### Computed Debye temperature and formation energy for crystals of three elements

The Debye temperature and formation energy of 11 crystals of three elements are given below. Each value is a calculated result. The calculations used PBEsol in GPAW.

| crystal | elastic Debye temperature (K) | formation energy (eV/atom) |
|---|---|---|
| ZrNb3N4 (P-6m2) | 738.3 | -1.481 |
| FeTeS (Pmn2_1) | 473.1 | -0.416 |
| AlGa2As3 (Cmc2_1) | 338.9 | -0.340 |
| CdSnAs2 (I-42d) | 226.7 | -0.090 |
| Al8As5P3 (Pm) | 424.4 | -0.480 |
| TaNbGa6 (P4/mmm) | 423.8 | -0.308 |
| AlGa3Sb4 (P-43m) | 262.2 | -0.128 |
| Al2CuRh (P4/mmm) | 449.0 | -0.645 |
| NaGaS2 (I4/mcm) | 289.6 | -0.949 |
| Sc3SnB (Pm-3m) | 492.5 | -0.643 |
| TaNbBi2 (Imm2) | 233.7 | 0.350 |

The Debye temperature mostly falls as the formation energy grows. A few crystals may break this pattern. Compare FeTeS with NaGaS2. The formation energy is higher for FeTeS, at -0.416 eV/atom against -0.949 eV/atom. The Debye temperature of FeTeS, 473.1 K, is nevertheless higher than that of NaGaS2, 289.6 K. Of all crystals here, ZrNb3N4 has the highest Debye temperature. Its value is 738.3 K. The lowest Debye temperature is that of CdSnAs2, at 226.7 K.